I calculated the elastic constant C12, minimum optical phonon frequency and elastic constant C11 of 10 crystals of space group P3m1 with PET-MAD-S 1.6 in UPET 0.3.1. The results are in the table.

```
crystal     C12 (GPa)  min. optical phonon at Γ (cm⁻¹)  C11 (GPa)
Zn2CdTe2Se         29                             31.2         73
AlGaTlSb3          30                             26.8         77
GaAuTeSe           52                             29.5         77
Ga5InSb6           28                             26.9         86
Ge3Pb              34                             28.1         87
Ti2AlCu           108                             91.1        100
CuAuPd2Sn         119                             65.3        152
InB2P3             65                             32.9        212
AlGa3In2N6        120                             56.7        294
ZrHf3Nb2N6        134                             70.5        365
```

Of the crystals in the table, Ti2AlCu has the highest minimum optical phonon frequency, 91.1 cm⁻¹, and AlGaTlSb3 the lowest minimum optical phonon frequency, 26.8 cm⁻¹. On the whole, the minimum optical phonon frequency is higher where the elastic constant C12 is higher. An exception is Ge3Pb: its elastic constant C12 is higher than that of Zn2CdTe2Se (34 GPa against 29 GPa), yet its minimum optical phonon frequency is lower (28.1 cm⁻¹ against 31.2 cm⁻¹). Calculations of this kind do not show whether all of these crystals can be made, and some of them exist only on paper.